We look at 14 films that contain thallium in this table. The band gap, electron affinity, ionisation energy and surface energy were calculated with PBEsol, using VASP.

```
crystal          crystal structure    film  band gap (eV)  electron affinity (eV)  ionisation energy (eV)  surface energy (J/m²)
CsTlICl(110)                  P4mm  13.7 Å            2.9                    2.01                   4.883                   0.08
KTlCl2(10-10)                P-3m1   3.7 Å            3.4                    2.41                   5.777                   0.17
RbTlO(100)                  P4/nmm   7.6 Å            0.8                    2.83                   3.645                   0.13
TlSbPBr(11-20)                 R3m   7.9 Å            1.1                    3.16                   4.241                   0.22
YTlS2(11-20)                  R-3m   5.9 Å            0.8                    3.38                   4.221                   0.83
ScTlSe2(11-20)                R-3m   5.8 Å            0.6                    3.88                   4.436                   0.67
CsTlP2S6(100)                 Imm2   7.1 Å            1.8                    3.89                   5.658                   0.09
TlBiTe2(11-20)                R-3m   9.0 Å            0.6                    3.91                   4.486                   0.33
InTlTe2(101)                I4/mcm   8.1 Å            0.8                    3.97                   4.795                   0.41
AlTlSeS(11-20)                 R3m   3.7 Å            1.7                    4.09                   5.823                   0.14
TlBiTeSe(11-20)                R3m   6.5 Å            0.2                    4.17                   4.415                   0.48
GaInTl2Se4(110)               P2/m  17.0 Å            0.2                    4.46                   4.674                   0.22
TlCuSe2(110)                 I-42d   8.3 Å            0.2                    4.74                   4.936                   0.35
ZnGaTlO4(11-20)                R3m   6.8 Å            0.6                    5.42                   6.027                   0.88
```

The band gap and the electron affinity mostly move in opposite directions here. Where the band gap is larger, the electron affinity is usually smaller. The tendency does not always hold. For CsTlP2S6(100) the band gap is 1.8 eV, for RbTlO(100) it is 0.8 eV. The electron affinity of CsTlP2S6(100) is 3.89 eV, which is larger than the 2.83 eV of RbTlO(100).